For 13 crystals that contain aluminium, volume per atom, minimum direct gap and bulk modulus were calculated with PBEsol using VASP. The results are listed below.

| crystal | structure | volume per atom (Å³) | minimum direct gap (eV) | bulk modulus (GPa) |
|---|---|---|---|---|
| ScAl3N4 | Pm-3m | 9.2 | 1.9 | 241.81 |
| AlGaO3 | R-3 | 9.1 | 4.2 | 230.36 |
| Sc2AlGaN4 | Cm | 10.1 | 1.4 | 215.60 |
| Y2ScAlN4 | Cmmm | 12.4 | 0.3 | 179.05 |
| Al3GaB2As6 | P31m | 19.5 | 0.5 | 84.84 |
| Al2Ga3AsP4 | Cm | 20.7 | 1.7 | 82.72 |
| AlAgS2 | R-3m | 19.3 | 2.2 | 77.84 |
| AlGa3SbP3 | R3m | 22.2 | 0.4 | 74.14 |
| AlGaIn3P5 | R3m | 23.3 | 0.8 | 72.65 |
| Al2GaAs3 | Cc | 22.9 | 1.4 | 71.49 |
| Al3In2As4P | Imm2 | 24.3 | 1.0 | 68.24 |
| Al4GaSb2As3 | I-4m2 | 25.2 | 0.6 | 63.58 |
| AlCd2AgTe4 | I-42m | 32.0 | 0.9 | 45.22 |

- Values of bulk modulus range from 45.22 GPa for AlCd2AgTe4 to 241.81 GPa for ScAl3N4.
- The table shows a tendency for bulk modulus to be lower where volume per atom is larger.
- Compare ScAl3N4 and AlGaO3: ScAl3N4 has the larger volume per atom (9.2 Å³, 9.1 Å³), yet its bulk modulus of 241.81 GPa is higher than that of AlGaO3, 230.36 GPa.